The lattice parameter a and Poisson's ratio of crystals of space group Fd-3m that contain oxygen

The table below lists the lattice parameter a and Poisson's ratio of 16 crystals of space group Fd-3m that contain oxygen, all calculated with PBEsol in the unnamed plane-wave code.

```
crystal    a (Å)  Poisson's ratio
Lu2Mn2O7   9.759           0.2713
Sn2Sb2O7  10.516           0.3078
Si2Sb2O7   9.732           0.3131
Lu2Zr2O7  10.348           0.2801
Sn2As2O7  10.229           0.3061
Lu2Ti2O7   9.963           0.2798
Mn2Sb2O7   9.946           0.3044
Lu2Sn2O7  10.290           0.2723
TiO2       8.334           0.4145
Co3O4      7.975           0.3439
Lu2Hf2O7  10.325           0.2727
Lu2Ge2O7   9.817           0.2576
Y2Mn2O7    9.849           0.2695
Ti2Sb2O7  10.155           0.3139
Hf2Sb2O7  10.536           0.2962
La2Mn2O7  10.194           0.2945
```

In this table, the lattice parameter a and the Poisson's ratio show no clear relation to each other. Grouping the table shows a difference in Poisson's ratio: a mean of 0.3361 for the 3 crystals that contain titanium, and 0.2915 for the rest.